For 10 crystals of three elements, the table gives the elastic constant C13, shear modulus and mean nearest-neighbour distance as we calculate them with SevenNet-0, using SevenNet.

| crystal | structure | C13 (GPa) | shear modulus (GPa) | mean nearest-neighbour distance (Å) |
|---|---|---|---|---|
| Rb4AsF | R-3m | 13.2 | 4.9 | 3.02 |
| SrCa6Pb | P4/mmm | 15.2 | 6.2 | 3.64 |
| ScInSe3 | P6_3/mmc | 33.2 | 7.7 | 2.69 |
| Cd2TeSe | P4/mmm | 40.2 | 19.5 | 2.98 |
| BaPbS2 | R-3m | 36.1 | 21.5 | 3.10 |
| Cu2AgRu | P3m1 | 76.2 | 23.8 | 2.59 |
| Mg4OF6 | P4_2/nmc | 38.4 | 34.7 | 2.02 |
| LiTaO3 | R3c | 75.4 | 72.0 | 1.96 |
| TaVN2 | P-6m2 | 165.7 | 92.8 | 2.16 |
| Sc3GaN4 | R-3m | 130.5 | 101.7 | 2.21 |

As a tendency, the table pairs a larger mean nearest-neighbour distance with a lower shear modulus. The tendency does not hold for BaPbS2 and ScInSe3. Although BaPbS2 has the larger mean nearest-neighbour distance of the two, 3.10 Å against 2.69 Å, its shear modulus of 21.5 GPa is higher than the 7.7 GPa of ScInSe3. Likewise, Sc3GaN4 shows the larger mean nearest-neighbour distance (2.21 Å, compared with 2.02 Å for Mg4OF6), while its shear modulus is higher: 101.7 GPa against 34.7 GPa for Mg4OF6.